**Calculated mean nearest-neighbour distance and density of states near the Fermi level across crystals that contain molybdenum**

We computed mean nearest-neighbour distance and density of states near the Fermi level with r2SCAN in VASP for 20 crystals that contain molybdenum, and the table gives the results.

| crystal | structure | mean nearest-neighbour distance (Å) | DOS within 0.2 eV of the Fermi level (states/eV per atom) |
|---|---|---|---|
| HfNbW2Mo2 | Imm2 | 2.8004 | 0.49 |
| MoSnTe4 | P2/m | 2.7694 | 0.61 |
| TiTaMo2 | Heusler | 2.7635 | 1.18 |
| W5Mo | C2/m | 2.7438 | 0.43 |
| WMo5 | C2/m | 2.7317 | 0.52 |
| Al3NiPtMo | Amm2 | 2.6003 | 0.53 |
| NbCu6Mo | P4/mmm | 2.5460 | 0.40 |
| TiMoSi2Ge2 | F222 | 2.5391 | 0.39 |
| Al2Mo3 | P4/mbm | 2.5305 | 0.75 |
| MoSbP | Cmc2_1 | 2.5063 | 0.19 |
| CoNi2Mo2Si4 | P3m1 | 2.3323 | 0.44 |
| Zr2TaMoC4 | C2/m | 2.2501 | 0.34 |
| Hf3MoN4 | Imm2 | 2.2170 | 0.34 |
| TaMo2CN2 | Amm2 | 2.1942 | 0.36 |
| Nb2MoN3 | P-3m1 | 2.1841 | 0.51 |
| WMo2N3 | P-6m2 | 2.1694 | 0.55 |
| WMoN | P2/m | 2.1523 | 0.53 |
| Ta2VMoC2 | P3m1 | 2.1261 | 0.42 |
| RuMoCN | P3m1 | 2.1019 | 0.51 |
| Mo2N | I4_1/amd | 2.0905 | 0.66 |

In this table, the mean nearest-neighbour distance and the density of states near the Fermi level show no clear relation to each other. TiTaMo2 and W5Mo have nearly the same mean nearest-neighbour distance (2.7635 Å and 2.7438 Å), but clearly different densities of states near the Fermi level: 1.18 states/eV per atom against 0.43 states/eV per atom.